The mean nearest-neighbour distance, elastic constant C44 and density of crystals that contain sulfur

For 7 crystals that contain sulfur, the following table gives the mean nearest-neighbour distance, elastic constant C44 and density as calculated with PBEsol in the unnamed plane-wave code.

```json
[
  {"crystal": "Ge8Te4SeS3", "structure": "R-3m", "mean nearest-neighbour distance (Å)": 2.7758, "C44 (GPa)": 66, "density (g/cm³)": 5.82},
  {"crystal": "K2TiSb2S6", "structure": "P-3", "mean nearest-neighbour distance (Å)": 2.6075, "C44 (GPa)": 12, "density (g/cm³)": 3.37},
  {"crystal": "HfSiS", "structure": "P4/nmm", "mean nearest-neighbour distance (Å)": 2.5776, "C44 (GPa)": 97, "density (g/cm³)": 8.16},
  {"crystal": "Nb4SeS3", "structure": "P-6m2", "mean nearest-neighbour distance (Å)": 2.5126, "C44 (GPa)": 124, "density (g/cm³)": 7.21},
  {"crystal": "MgHgS2", "structure": "I-42d", "mean nearest-neighbour distance (Å)": 2.4690, "C44 (GPa)": 25, "density (g/cm³)": 5.03},
  {"crystal": "TaSN", "structure": "P4/nmm", "mean nearest-neighbour distance (Å)": 2.2631, "C44 (GPa)": 62, "density (g/cm³)": 10.00},
  {"crystal": "TaNbS8", "structure": "P422", "mean nearest-neighbour distance (Å)": 2.2513, "C44 (GPa)": 43, "density (g/cm³)": 4.84}
]
```

Nb4SeS3 has the highest elastic constant C44 in the table, 124 GPa, and K2TiSb2S6 has the lowest, 12 GPa. The table shows a general tendency for the density to increase along with the elastic constant C44, although not in every case. Compared with TaSN, Nb4SeS3 has a higher elastic constant C44, 124 GPa against 62 GPa, but a density that is lower, 7.21 g/cm³ against 10.00 g/cm³.